Below are change in volume per atom and substitution energy for 16 point defects in crystals that contain oxygen. All numbers come from our own PBEsol calculations in VASP 6.6.1.

```
crystal,crystal structure,defect,change in volume (%),substitution energy (eV)
GeC3O8,C2,"B-doped, cell of 24 atoms",2.73,-2.7
PbO2,P4_2/mnm,"Sn-doped, cell of 24 atoms",-1.85,-2.4
ReW2O9,Cmmm,"Ta-doped, cell of 24 atoms",1.16,-1.7
LiFeO2,I4_1/amd,"Mn-doped, cell of 32 atoms",0.68,-1.5
Sc2Si2O7,Fd-3m,"La-doped, cell of 44 atoms",3.31,1.4
KTaO3,cubic perovskite,"Ti-doped, cell of 40 atoms",-0.29,2.1
BaTiO3,R3m,"V-doped, −3% biaxial strain in the (0001) plane, cell of 35 atoms",-0.82,2.2
Ba2CuO3,Immm,"S-doped, cell of 30 atoms",3.97,2.4
WMoO6,P4mm,"Cr-doped, cell of 32 atoms",-1.49,2.4
Ba2TiSnO6,P4mm,"Bi-doped, cell of 40 atoms",2.47,2.8
MgZnCdO3,P3m1,"N-doped, cell of 24 atoms",0.09,4.4
La2O3,P6/mmm,"N-doped, +2% biaxial strain in the (0001) plane, cell of 30 atoms",0.42,5.4
Al2SiO5,Pnnm,"Sn-doped, cell of 32 atoms",4.83,6.2
GeSnO4,P-42_1m,"Ag-doped, cell of 24 atoms",-0.38,6.2
BaSrTi2O6,Amm2,"Ni-doped, cell of 40 atoms",-1.67,8.3
K2BaMgP2O8,P-3m1,"Bi-doped, cell of 42 atoms",5.03,8.5
```

For this set, knowing the substitution energy tells us little about the change in volume per atom. Among these crystals, Bi-doped K2BaMgP2O8 shows the largest change in volume per atom (5.03 %), while Sn-doped PbO2 shows the smallest (−1.85 %).

We treat the defects as neutral and take their energies for atoms exchanged with the pure elements.